Density and mean nearest-neighbour distance for a set of crystals of space group Pmc2_1

Each row is one of 8 crystals of space group Pmc2_1. The columns give the density and mean nearest-neighbour distance. These were calculated in UPET with PET-OMat-S.

| crystal | density (g/cm³) | mean nearest-neighbour distance (Å) |
|---|---|---|
| ZrPtGe2 | 9.76 | 2.625 |
| MgSnO2 | 4.16 | 1.998 |
| GaInAsN | 5.89 | 2.203 |
| AlBP2 | 2.58 | 2.092 |
| ZrPdGe2 | 7.87 | 2.622 |
| CoNiGe2 | 8.12 | 2.347 |
| CuBiTeSe | 6.94 | 2.537 |
| ZrNiGe2 | 7.34 | 2.512 |

The density and the mean nearest-neighbour distance tend to rise together. A higher density mostly goes with a larger mean nearest-neighbour distance. CoNiGe2 is an exception. Its density is higher than that of CuBiTeSe (8.12 g/cm³ against 6.94 g/cm³). But its mean nearest-neighbour distance is smaller: 2.347 Å against 2.537 Å.